### Crystals of space group P3m1: calculated mean nearest-neighbour distance and density

Using r2SCAN within VASP 6.6.1, we calculated the mean nearest-neighbour distance and density of 11 crystals of space group P3m1. The results are collected in the table.

```
crystal     mean nearest-neighbour distance (Å)  density (g/cm³)
WMo                                      2.7094             14.3
HfNbMo2C2                                2.1633              9.8
ZrAlWC                                   2.3459              8.7
La2Y2Al2O9                               2.1411              5.6
Al2In4PN5                                2.0640              5.5
Cd2SeS                                   2.5769              5.1
ZrSi5Ge3C3                               2.0882              4.5
MgCdSeS                                  2.5314              4.0
Al4Sb2AsP                                2.5036              3.7
MnZnS2                                   2.3614              3.7
Si7C9                                    1.7613              3.1
```

The largest mean nearest-neighbour distance in the table, 2.7094 Å, belongs to WMo, and the smallest, 1.7613 Å, to Si7C9. The mean nearest-neighbour distance and the density do not appear to be correlated in any systematic way for these crystals. With mean nearest-neighbour distance values of 2.3459 Å and 2.3614 Å, ZrAlWC and MnZnS2 are nearly matched, yet their density is 8.7 g/cm³ and 3.7 g/cm³, respectively.